We look at 10 crystals that contain copper. Their mean nearest-neighbour distance, shear modulus and elastic constant C12 were calculated with MACE-MPA-0. The code was MACE.

```
crystal,structure,mean nearest-neighbour distance (Å),shear modulus (GPa),C12 (GPa)
CoCuMo6,Pm-3,2.51,91,174.4
FeCu,P4/mmm,2.50,54,59.8
Cu5W,R-3c,2.58,52,176.6
Al3Cu3Ir2,P-6m2,2.49,43,165.3
YCuO2,R-3m,1.95,38,70.0
Ni2CuTeO6,R3,1.99,34,144.3
Ti2CuIr,P4/mmm,2.67,30,157.3
Ce2CuS4,I4/mmm,2.52,22,28.7
Cu3AsSe4,P-43m,2.43,13,46.2
Cs3CuF5,P4/mbm,2.41,5,15.3
```

The highest elastic constant C12 in the table belongs to Cu5W. The lowest belongs to Cs3CuF5. Shear modulus and elastic constant C12 tend to go together. Where the shear modulus is higher, the elastic constant C12 is usually higher too. FeCu and Ti2CuIr are one exception. The shear modulus of FeCu is higher (54 GPa against 30 GPa). But its elastic constant C12 is lower (59.8 GPa against 157.3 GPa).